For each of 7 crystals that contain tellurium, the table records the density, density of states near the Fermi level and elastic constant C33 as calculated with PBE+D3(BJ) in GPAW.

| crystal | density (g/cm³) | DOS within 0.2 eV of the Fermi level (states/eV per atom) | C33 (GPa) |
|---|---|---|---|
| Ni2TeSe (P4mm) | 7.492 | 0.89 | 80 |
| Ge2P2Te (P-3m1) | 4.920 | 0.43 | 88 |
| ZrSnTe4 (P-3m1) | 6.725 | 0.35 | 47 |
| HfSnTe4 (P-3m1) | 7.444 | 0.34 | 39 |
| ZrTe2 (CdI2 type) | 6.820 | 0.34 | 64 |
| HfTe2 (P6_3mc) | 8.272 | 0.30 | 50 |
| GaTe (P6_3/mmc) | 5.476 | 0.02 | 36 |

Of the crystals listed, Ge2P2Te has the highest elastic constant C33, at 88 GPa, and GaTe the lowest, at 36 GPa. Crystals with a higher density of states near the Fermi level tend to have a higher elastic constant C33 as well, although the relation is not strict. Compared with ZrTe2, ZrSnTe4 has the higher density of states near the Fermi level (0.35 states/eV per atom against 0.34 states/eV per atom) and yet the lower elastic constant C33 (47 GPa against 64 GPa).